# Density, density of states near the Fermi level and mean nearest-neighbour distance computed for crystals that contain germanium

Below are the density, density of states near the Fermi level and mean nearest-neighbour distance of 11 crystals that contain germanium. The calculations used rev-vdW-DF2 as implemented in CP2K 2026.2.

```
crystal      structure  density (g/cm³)  DOS within 0.2 eV of the Fermi level (states/eV per atom)  mean nearest-neighbour distance (Å)
Ge5Sn             Imm2             5.10                                                       0.06                               2.5319
Si7GeSn2           R3m             3.56                                                       0.06                               2.4150
MoSiGe            I4mm             7.44                                                       0.15                               2.6398
GeSnC8             R3m             5.34                                                       0.16                               1.6630
Ga2Ge2Se5        P-3m1             5.52                                                       0.17                               2.6775
ZrTiGe2           R-3m             6.20                                                       0.27                               2.6415
Zr4Si3Ge          P2/m             5.79                                                       0.40                               2.7324
LiPd2Ge        Heusler             8.60                                                       0.47                               2.6374
HfTa3Si2Ge2         Pm            11.58                                                       0.55                               2.5614
LiPt2Ge        Heusler            13.79                                                       0.59                               2.6385
Ta3SiGe4         P-43m             7.26                                                       0.69                               2.4800
```

Of all entries, LiPt2Ge has the highest density (13.79 g/cm³) and Si7GeSn2 the lowest density (3.56 g/cm³). Compared pair by pair, the crystal whose density is higher usually has the higher density of states near the Fermi level too. MoSiGe and Zr4Si3Ge run counter to this tendency. The density of MoSiGe (7.44 g/cm³) exceeds that of Zr4Si3Ge (5.79 g/cm³), whereas the density of states near the Fermi level of MoSiGe (0.15 states/eV per atom) is lower than that of Zr4Si3Ge (0.40 states/eV per atom). The 3 crystals that contain tin have a mean density of 4.67 g/cm³, the others a mean of 8.27 g/cm³.